Calculations with PBE+D3 in VASP yield the density, mean nearest-neighbour distance and band gap of the 8 crystals that contain rubidium in the table. The mean atomic mass is not a result of the calculations but follows from the formula.

| crystal | structure | mean atomic mass (u) | density (g/cm³) | mean nearest-neighbour distance (Å) | band gap (eV) |
|---|---|---|---|---|---|
| CsRbH2 | P4/mmm | 55.10 | 3.07 | 3.10 | 2.127 |
| Rb2Pb2H5Br | P4/mmm | 67.03 | 4.65 | 2.54 | 0.000 |
| RbH | rock salt | 43.24 | 2.69 | 2.99 | 2.903 |
| Rb2S | P6_3/mmc | 67.67 | 3.37 | 3.36 | 2.001 |
| RbBi | P4/mmm | 147.22 | 6.71 | 3.53 | 0.000 |
| CsRb3H4 | Pm-3m | 49.17 | 2.88 | 3.05 | 2.472 |
| Rb2Sn2H5Br | P4/mmm | 49.33 | 3.72 | 2.47 | 0.000 |
| Cs3RbH4 | Pm-3m | 61.03 | 3.27 | 3.14 | 1.845 |

Crystals with a larger band gap tend to have a lower density. The tendency does not hold for Rb2S and Cs3RbH4: the band gap of Rb2S is larger (2.001 eV against 1.845 eV), but its density, 3.37 g/cm³, is higher than that of Cs3RbH4, 3.27 g/cm³. Among the crystals, 3 contain caesium. Their mean band gap is 2.148 eV, that of the others 0.981 eV.